Calculated density of states near the Fermi level and Fermi velocity: crystals of three elements

The following 12 crystals of three elements are listed with their density of states near the Fermi level and Fermi velocity, as calculated in Quantum ESPRESSO with AM05. All crystal structures come from a prior relaxation with PBEsol.

```
crystal            DOS within 0.2 eV of the Fermi level (states/eV per atom)  mean Fermi velocity (×10⁵ m/s)
TiMoN2 (P-3m1)                                                           0.3                             3.7
In2SbP (R-3m)                                                            0.5                             8.1
V2SeS (P-6m2)                                                            0.9                             3.1
BeCo2Si (Heusler)                                                        0.4                             3.4
Cu2AgSn (Heusler)                                                        0.2                            12.0
CrGaCo2 (Heusler)                                                        1.1                             1.2
V2TeSe (P-6m2)                                                           0.8                             1.8
NiRhRu2 (Pmmm)                                                           1.3                             3.3
TaWN2 (P-6m2)                                                            0.4                             5.8
Cu2AgIr (I-4m2)                                                          0.7                             2.6
Cu2PdSn (Heusler)                                                        0.3                             9.7
FeCoB2 (Amm2)                                                            0.7                             2.0
```

- The highest density of states near the Fermi level belongs to NiRhRu2, at 1.3 states/eV per atom. The lowest belongs to Cu2AgSn, at 0.2 states/eV per atom.
- Crystals with a higher Fermi velocity mostly have a lower density of states near the Fermi level.
- One exception: NiRhRu2, with Fermi velocity 3.3 ×10⁵ m/s, has a density of states near the Fermi level of 1.3 states/eV per atom, while V2TeSe, with Fermi velocity 1.8 ×10⁵ m/s, has 0.8 states/eV per atom. So NiRhRu2 has the higher Fermi velocity but its density of states near the Fermi level is higher.
- Of the crystals listed, 3 contain copper. Their mean density of states near the Fermi level is 0.4 states/eV per atom, against 0.7 states/eV per atom for the others.